Calculated density of states near the Fermi level and change in volume per atom for point defects in crystals that contain silicon

For this table I ran VASP with r2SCAN on 8 point defects in crystals that contain silicon and took their density of states near the Fermi level and change in volume per atom from the output.

```
crystal     crystal structure                      defect  DOS within 0.4 eV of the Fermi level (states/eV per atom)  change in volume (%)
Si5Ge2C3                   Cm                    6.67% Ga                                                      0.119                -0.545
ZrHfTi2Si8               Amm2  As-doped, cell of 36 atoms                                                      0.284                 0.690
Co3NiSi4                   R3                    6.25% Al                                                      0.313                 0.553
NiSi                    P2_13                    6.25% Sn                                                      0.341                 2.945
Mg14SiSb                P-6m2                    2.38% Li                                                      0.349                -0.396
HfNi2Si2               I4/mmm  Pt-doped, cell of 25 atoms                                                      0.513                 1.970
Ti3TaSi4                 Pmmm                      25% Sn                                                      0.555                 8.920
CoSi2                fluorite                      25% Cd                                                      0.567                13.961
```

CoSi2 with 25% Cd comes out on top in change in volume per atom at 13.961 %, while Si5Ge2C3 with 6.67% Ga sits at the bottom with -0.545 %. I see a general trend: a larger change in volume per atom usually comes with a higher density of states near the Fermi level. I'd point out As-doped ZrHfTi2Si8 and Mg14SiSb with 2.38% Li as a counterexample. As-doped ZrHfTi2Si8 has a change in volume per atom of 0.690 % and Mg14SiSb with 2.38% Li one of -0.396 %, while their densities of states near the Fermi level are 0.284 states/eV per atom and 0.349 states/eV per atom, so the density of states near the Fermi level of As-doped ZrHfTi2Si8 is lower.